### Films that contain oxygen: band gap and ionisation energy

This table collects calculated band gap and ionisation energy for 7 films that contain oxygen. The calculations were carried out in SIESTA with PBEsol. Prior to the calculations reported here, each structure was relaxed with HSE06.

| crystal | crystal structure | film | band gap (eV) | ionisation energy (eV) |
|---|---|---|---|---|
| TiZnO3(10-11) | R-3 | 12.5 Å | 3.03 | 6.669 |
| LaNbO4(101) | I4_1/a | 4.9 Å | 4.42 | 6.501 |
| SrSnO3(001) | Pnma | 8.6 Å | 1.22 | 5.621 |
| AlWO4(110) | C2/m | 14.5 Å | 0.76 | 5.349 |
| Sr3Al2O6(101) | I4/mmm | 11.0 Å | 2.32 | 4.282 |
| LaZnPO(100) | P4/nmm | 10.0 Å | 1.05 | 3.762 |
| BaY2NiO5(100) | Immm | 7.5 Å | 0.45 | 3.153 |

The data suggest that the ionisation energy tends to increase with the band gap, even if not every crystal follows this. LaNbO4(101) and TiZnO3(10-11) are a case where the tendency fails, since LaNbO4(101) has the larger band gap (4.42 eV compared with 3.03 eV) but an ionisation energy that is lower (6.501 eV compared with 6.669 eV). TiZnO3(10-11) comes out with the highest ionisation energy in the table, 6.669 eV, whilst BaY2NiO5(100) has the lowest ionisation energy, 3.153 eV.